Calculations with r2SCAN in the unnamed plane-wave code gave refractive index, static permittivity and band gap for 7 crystals of space group Fddd. The table collects the results. Mean atomic masses come from the chemical formula alone.

```
crystal     long-wavelength refractive index  static relative permittivity  mean atomic mass (u)  band gap (eV)
K2Au2GeSe4                               2.4                          10.2                  95.6            1.7
K2Ag2GeSe4                               2.4                          12.0                  75.8            1.6
K2Li2GeSe4                               2.2                          11.6                  53.4            1.9
Na2SeO4                                  1.5                           5.7                  27.0            4.4
Na2SO4                                   1.5                           5.3                  20.3            5.9
NaH2N                                    1.6                           5.0                   9.8            2.4
LiH2N                                    1.6                           6.1                   5.7            3.8
```

The band gap ranges from 1.6 eV for K2Ag2GeSe4 to 5.9 eV for Na2SO4. In most pairs of crystals, the one with the larger band gap has the lower refractive index. The mean band gap is 1.7 eV for crystals that contain potassium. There are 3 of them. The remaining crystals average 4.1 eV.